The following table gives the electron affinity, ionisation energy and band gap of 9 films with (010) faces that contain oxygen, as calculated with rSCAN in VASP 6.6.1. These calculations were performed on structures relaxed in advance with PBEsol.

| crystal | crystal structure | film | electron affinity (eV) | ionisation energy (eV) | band gap (eV) |
|---|---|---|---|---|---|
| HfO2(010) | P2_1/c | 10.3 Å | 1.61 | 3.803 | 2.19 |
| Na2SO4(010) | Fddd | 7.3 Å | 1.75 | 6.745 | 4.99 |
| CsRbCu2O4(010) | Amm2 | 5.1 Å | 1.97 | 3.221 | 1.25 |
| Bi2O3(010) | P2_1/c | 4.0 Å | 2.08 | 5.575 | 3.50 |
| Li2HfO3(010) | C2/c | 4.5 Å | 2.45 | 5.067 | 2.62 |
| TiSiN2O(010) | Cc | 11.6 Å | 3.33 | 5.465 | 2.14 |
| TaVO5(010) | P2_1/m | 5.6 Å | 4.94 | 7.286 | 2.35 |
| SiGeO4(010) | Cmmm | 15.3 Å | 5.41 | 8.086 | 2.68 |
| TiO2(010) | Pbca | 13.8 Å | 5.55 | 8.221 | 2.67 |

On the whole, the ionisation energy increased with the electron affinity, so that crystals with a larger electron affinity mostly had a higher ionisation energy. This did not hold for Li2HfO3(010) and Na2SO4(010). The electron affinity of Li2HfO3(010), 2.45 eV, exceeded that of Na2SO4(010), 1.75 eV, but the ionisation energy of Li2HfO3(010) was lower, at 5.067 eV against 6.745 eV. The highest ionisation energy in the table was found for TiO2(010) (8.221 eV), the lowest for CsRbCu2O4(010) (3.221 eV).